Calculations with LDA in VASP gave the electron affinity, band gap and ionisation energy of 10 films with (11-20) faces, which are listed in the table.

```
crystal           crystal structure              film  electron affinity (eV)  band gap (eV)  ionisation energy (eV)
InSb(11-20)                wurtzite             9.1 Å                     4.0           0.98                    4.96
LuScO3(11-20)                  P3m1             6.9 Å                     2.1           2.98                    5.04
Cd2TeSe(11-20)                 P3m1            11.0 Å                     4.4           1.22                    5.60
Si(11-20)                  P6_3/mmc  11.4 Å, H-capped                     3.7           1.02                    4.74
YScAlN3(11-20)                 P3m1             4.7 Å                     3.1           0.57                    3.69
La2AlGaO6(11-20)                R-3             8.1 Å                     3.3           3.23                    6.51
Si2Ge3Sn(11-20)                P3m1   4.0 Å, H-capped                     3.1           1.94                    5.08
ScAlN2(11-20)                 P-6m2             7.0 Å                     2.6           1.10                    3.67
NaNbO3(11-20)                   R3c            10.8 Å                     4.3           2.61                    6.87
GaSb(11-20)                wurtzite            10.7 Å                     4.1           0.80                    4.88
```

The band gap ranged from 0.57 eV for YScAlN3(11-20) to 3.23 eV for La2AlGaO6(11-20). A larger band gap tended to go with a higher ionisation energy in this table.

ScAlN2(11-20) and GaSb(11-20) did not fit this. The band gap of ScAlN2(11-20) was larger (1.10 eV against 0.80 eV), but its ionisation energy, 3.67 eV, was lower than the 4.88 eV of GaSb(11-20). LuScO3(11-20) compared with Cd2TeSe(11-20) is an exception too. Although the band gap of LuScO3(11-20) is larger (2.98 eV against 1.22 eV), its ionisation energy is lower: 5.04 eV against 5.60 eV. Of the crystals in the table, 3 contain oxygen. Their mean band gap was 2.94 eV, against 1.09 eV for the others.